Listed below are the maximum shift of a host atom and density of states near the Fermi level of 8 point defects in crystals that contain silver. All values were calculated at the PBEsol level, with VASP used throughout.

<table>
<tr><th>crystal</th><th>crystal structure</th><th>defect</th><th>max. shift of a host atom (Å)</th><th>DOS within 0.4 eV of the Fermi level (states/eV per atom)</th></tr>
<tr><td>SrAg4SbP</td><td>R3m</td><td>Ag-on-Sr antisite, cell of 28 atoms</td><td>1.355</td><td>0.18</td></tr>
<tr><td>Ag5Pb2O6</td><td>P-31m</td><td>O vacancy, cell of 25 atoms</td><td>0.541</td><td>0.19</td></tr>
<tr><td>CdAg</td><td>CsCl type</td><td>Cd-on-Ag antisite, cell of 32 atoms</td><td>0.046</td><td>0.25</td></tr>
<tr><td>NaAg2</td><td>cubic Laves</td><td>Na vacancy, cell of 23 atoms</td><td>0.159</td><td>0.27</td></tr>
<tr><td>Ag</td><td>hcp</td><td>C interstitial, cell of 37 atoms</td><td>0.108</td><td>0.28</td></tr>
<tr><td>InAgSe2</td><td>P4/nmm</td><td>In-on-Ag antisite, cell of 32 atoms</td><td>0.140</td><td>0.28</td></tr>
<tr><td>Hf4Al6AgAu</td><td>C2/m</td><td>Al vacancy (next to 2 Ag and 4 Al), cell of 35 atoms</td><td>0.168</td><td>0.74</td></tr>
<tr><td>Ti3Ag</td><td>P6_3/mmc</td><td>Ti interstitial, cell of 25 atoms</td><td>1.865</td><td>1.26</td></tr>
</table>

Among the crystals listed, the maximum shift of a host atom is largest for the Ti interstitial in Ti3Ag, at 1.865 Å, and smallest for the Cd-on-Ag antisite in CdAg, at 0.046 Å. From the values obtained, no clear connection between the density of states near the Fermi level and the maximum shift of a host atom is found.